The values in this table were calculated, not taken from elsewhere: elastic constant C12 and Young's modulus for 12 crystals of space group F-43m, from SevenNet-l3i5 runs in SevenNet.

```
crystal,C12 (GPa),Young's modulus (GPa)
HfCo4Mo,192.3,200.6
TiNbCo4,163.7,182.6
Sc4ZnCdO8,112.1,150.0
ZnCoRuSi,185.6,91.1
Fe2NiSn,143.6,51.0
V4AlTe8,33.3,50.1
Fe2RuSn,173.4,40.2
In5CuSe8,48.9,37.7
CsLiWO4,27.4,29.9
CsLiMoO4,28.1,29.5
CsLiCrO4,23.7,24.6
NaNdMgHg,37.1,11.3
```

Crystals with a higher Young's modulus mostly had a higher elastic constant C12 as well. Sc4ZnCdO8 and Fe2RuSn did not fit this. The Young's modulus of Sc4ZnCdO8 was higher (150.0 GPa against 40.2 GPa), but its elastic constant C12 was lower, 112.1 GPa against 173.4 GPa. Another exception was CsLiWO4. Its Young's modulus of 29.9 GPa was higher than the 11.3 GPa of NaNdMgHg, but its elastic constant C12, 27.4 GPa, was lower than the 37.1 GPa of NaNdMgHg. For the 3 crystals that contain cobalt, the elastic constant C12 averaged 180.5 GPa, compared with 69.7 GPa for the remaining ones.